# Crystals that contain lutetium: minimum direct gaps

We calculated minimum direct gaps for 16 crystals that contain lutetium with HSE06@PBE, using GPAW 26.7.0. The table gives the results. The underlying structures come from a prior relaxation with PBEsol. Mean atomic masses are taken from the formulas, not from the calculations.

```
crystal             mean atomic mass (u)  minimum direct gap (eV)
KLuHf2Se6 (Amm2)                  104.49                    1.697
Lu2AlGaS5O (Cm)                    62.29                    2.011
CsLuSn2O6 (I-42m)                  64.13                    2.414
Li2LuBiS4 (C2/m)                   65.76                    3.122
BaNa3LuSe4 (P-43m)                 77.46                    3.433
KLuS2 (R-3m)                       69.55                    4.256
LaLuMgO4 (I4mm)                    57.45                    4.870
LaLuAl2O6 (Fm-3m)                  46.38                    5.014
NaLuHf2O6 (Pmm2)                   65.09                    5.178
LuAl2GaO6 (C2/m)                   39.47                    5.612
Lu2C2O7 (C2/m)                     44.18                    6.275
LiLuO2 (I4_1/amd)                  53.48                    6.446
LuF3 (ReO3 type)                   57.99                    9.478
LiLuF4 (P2/c)                      42.98                   10.083
LuF3 (P-3m1)                       57.99                   10.211
LiLuF4 (I4_1/a)                    42.98                   10.291
```

A higher mean atomic mass generally goes with a smaller minimum direct gap in this set. Against this tendency, LuF3 (P-3m1) has a higher mean atomic mass than LuAl2GaO6 (57.99 u against 39.47 u) and still a larger minimum direct gap (10.211 eV against 5.612 eV). Likewise, KLuS2 combines a higher mean atomic mass than Lu2AlGaS5O (69.55 u versus 62.29 u) with a larger minimum direct gap (4.256 eV versus 2.011 eV).